Calculated density and lattice parameter a for crystals with the half-Heusler structure

I ran r2SCAN calculations in VASP 6.6.1 on 10 crystals with the half-Heusler structure, and the table below collects their density and lattice parameter a. The column for mean atomic mass is derived from each formula, not computed.

\begin{tabular}{lrrr}
\hline
crystal & density (g/cm³) & mean atomic mass (u) & a (Å) \\
\hline
RbNaSe & 2.89 & 62.5 & 7.55 \\
KCuO & 4.09 & 39.5 & 5.78 \\
TiAlMo & 5.02 & 56.9 & 6.09 \\
MgCdGe & 5.28 & 69.8 & 6.41 \\
TiCoAs & 6.99 & 60.6 & 5.57 \\
NbCoSb & 8.68 & 91.2 & 5.94 \\
CaAuBi & 8.96 & 148.7 & 6.91 \\
YPtSn & 9.22 & 134.2 & 6.62 \\
CdPtSi & 9.84 & 111.9 & 6.10 \\
NiIrSi & 11.10 & 93.0 & 5.51 \\
\hline
\end{tabular}

I find the highest density for NiIrSi (11.10 g/cm³) and the lowest for RbNaSe (2.89 g/cm³). On the whole, the mean atomic mass follows the density: a higher density mostly comes with a higher mean atomic mass. I note an exception in NiIrSi and CaAuBi. The density is 11.10 g/cm³ for NiIrSi and 8.96 g/cm³ for CaAuBi, and the mean atomic mass is 93.0 u and 148.7 u, so the mean atomic mass of NiIrSi is lower. Although its atoms are heavier, CaAuBi is less dense than NiIrSi because they take up more room: 27.551 Å³ per atom against 13.911 Å³. Density is mean atomic mass over volume per atom, so this accounts for the difference.